For 11 point defects in crystals that contain zinc, the change in volume per atom, distance to the site's neighbours and substitution energy were calculated with PET-OMat-S+D3(BJ) using UPET 0.3.1. The results are given in the table.

```
crystal      crystal structure                                                              defect  change in volume (%)  mean distance to neighbours (Å)  substitution energy (eV)
MgZn3O4                   P3m1  Al-doped, −2% biaxial strain in the (0001) plane, cell of 32 atoms                   0.3                             1.80                    -2.670
Mg3Zn5O8                    Cm                                          Al-doped, cell of 32 atoms                   0.1                             1.81                    -2.500
ZnGeO3                     R-3                                          Ga-doped, cell of 40 atoms                  -0.7                             1.95                    -0.037
Mg5Zn2O7                  C2/m                                          Al-doped, cell of 42 atoms                   0.1                             1.98                    -1.519
Mg3ZnO4                  Pm-3m                                          Ag-doped, cell of 32 atoms                   2.2                             2.24                     3.640
ZnSnO3                     R32                                          Bi-doped, cell of 40 atoms                   1.7                             2.26                     2.496
ZnO                zinc blende                                          Au-doped, cell of 32 atoms                   1.8                             2.29                     4.483
ZnCdHgS3                    C2                                          Ga-doped, cell of 24 atoms                   0.0                             2.35                     0.308
Mg2Zn2HgSe5              I-4m2                                          As-doped, cell of 50 atoms                   0.2                             2.49                     2.572
Zn2Hg2SeS3                P3m1                                          Cd-doped, cell of 48 atoms                   1.0                             2.58                     0.101
ZnSnP2                   I-42d                                          Bi-doped, cell of 32 atoms                   1.1                             2.66                     1.504
```

Au-doped ZnO has the highest substitution energy of all entries, 4.483 eV, while Al-doped MgZn3O4 has the lowest substitution energy, -2.670 eV. For most pairs of crystals in the table, the one with the larger change in volume per atom also has the higher substitution energy. Al-doped MgZn3O4 and Ga-doped ZnCdHgS3 do not follow this trend. Al-doped MgZn3O4 has the larger change in volume per atom (0.3 % against 0.0 %), but its substitution energy is lower (-2.670 eV against 0.308 eV). Al-doped Mg3Zn5O8 and Ga-doped ZnGeO3 also depart from the trend. Al-doped Mg3Zn5O8 has the larger change in volume per atom (0.1 % against -0.7 %) but the lower substitution energy (-2.500 eV against -0.037 eV). Energies are reported for neutral defects, with atoms added or removed relative to the pure elements.